This table covers 11 crystals of space group I-42d. Its columns give the density and formation energy, computed with r2SCAN using VASP 6.6.1.

\begin{tabular}{lrr}
\hline
crystal & density (g/cm³) & formation energy (eV/atom) \\
\hline
Mg2SiO4 & 3.0 & -3.0691 \\
Mg2GeO4 & 3.6 & -2.5269 \\
Mg2SnO4 & 4.2 & -2.3959 \\
BaGeH2O4 & 4.5 & -1.9858 \\
NaInSe2 & 4.0 & -1.0034 \\
InCuTe2 & 5.9 & -0.3727 \\
InAuTe2 & 7.1 & -0.3018 \\
Cu2TeS & 5.7 & -0.1802 \\
BSi2As & 3.6 & -0.0942 \\
SnPb3 & 9.8 & 0.0873 \\
Sn3Pb & 8.1 & 0.1177 \\
\hline
\end{tabular}

The formation energy and the density tend to move together. A higher formation energy usually comes with a higher density. There can be exceptions. Not every pair follows this. For BSi2As, the formation energy is −0.0942 eV/atom, above the −1.9858 eV/atom of BaGeH2O4. But the density of BSi2As is 3.6 g/cm³, which is lower than the 4.5 g/cm³ of BaGeH2O4. In the table, SnPb3 has the highest density. That value is 9.8 g/cm³. At the other end sits Mg2SiO4, with 3.0 g/cm³.